Crystals that contain nickel: formation energy, density and volume per atom

Here we collect calculated formation energy, density and volume per atom for 9 crystals that contain nickel. The calculations used PET-OMat-S and were run in UPET. The mean atomic mass in the table is not a result of the calculations. It follows directly from the formula. A word of caution: calculations like these cannot show whether all of these crystals can be made, and a few of them exist only on paper.

| crystal | formation energy (eV/atom) | density (g/cm³) | mean atomic mass (u) | volume per atom (Å³) |
|---|---|---|---|---|
| VCo4Ni3Si4 (Pm) | -0.45 | 7.18 | 48 | 11.08 |
| MgNiAsCl (P-6m2) | -0.24 | 3.71 | 48 | 21.66 |
| CoNi6PdSi4Ge4 (Cm) | -0.38 | 7.24 | 58 | 13.20 |
| Fe3Co2Ni6Pt (Pm) | -0.06 | 10.02 | 69 | 11.50 |
| Ce2NiSi3 (P-6m2) | -0.72 | 6.10 | 71 | 19.19 |
| LaNi2Ge2 (I4/mmm) | -0.69 | 7.61 | 80 | 17.52 |
| NiPd (WC type) | 0.08 | 10.30 | 83 | 13.31 |
| In4Ni5Sn (Cm) | -0.03 | 8.52 | 87 | 16.99 |
| InNi3Au3Sn (Pmm2) | 0.14 | 11.84 | 125 | 17.54 |

The density and the mean atomic mass tend to go together in this table: a higher density usually comes with a higher mean atomic mass. The trend does not hold for CoNi6PdSi4Ge4 and Ce2NiSi3. The density is 7.24 g/cm³ for CoNi6PdSi4Ge4 and 6.10 g/cm³ for Ce2NiSi3, while the mean atomic mass is 58 u and 71 u respectively, so the mean atomic mass of CoNi6PdSi4Ge4 is lower. Density is mean atomic mass over volume per atom. For Ce2NiSi3 the mean atomic mass is higher than for CoNi6PdSi4Ge4, but the volume per atom is larger too, 19.19 Å³ against 13.20 Å³, and this is what makes Ce2NiSi3 the less dense crystal. Looking at the density column, the largest value is 11.84 g/cm³ for InNi3Au3Sn and the smallest is 3.71 g/cm³ for MgNiAsCl.